We calculated the effective electron mass and effective hole mass of 6 crystals of space group C2/m with WC as implemented in SIESTA, and the table that follows reports the values obtained. All calculations start from crystal structures that had been relaxed beforehand with PBEsol. The mean atomic mass listed for each crystal follows from its formula alone and does not come from the calculations.

```
crystal	electron mass (mₑ)	hole mass (mₑ)	mean atomic mass (u)
In2Cu3RhO6	0.552	1.246	52
Sc3Ga2N5	0.468	0.459	34
Al2Ga2GeO8	0.332	2.857	30
Sc2O3	2.507	2.442	28
Si3GeO8	0.464	1.270	24
Al2O3	0.385	3.917	20
```

On the whole, the mean atomic mass is lower where the effective hole mass is larger, even if not every pair of crystals follows this pattern. One pair that departs from this trend is Al2Ga2GeO8 and Si3GeO8. Although the effective hole mass of Al2Ga2GeO8 is larger (2.857 mₑ compared with 1.270 mₑ), its mean atomic mass of 30 u is higher than the 24 u found for Si3GeO8. In2Cu3RhO6 and Si3GeO8 have nearly the same effective hole mass, 1.246 mₑ and 1.270 mₑ, but clearly different values of mean atomic mass, namely 52 u and 24 u. Within the table, Al2O3 has the largest effective hole mass, at 3.917 mₑ, while Sc3Ga2N5 has the smallest, at 0.459 mₑ.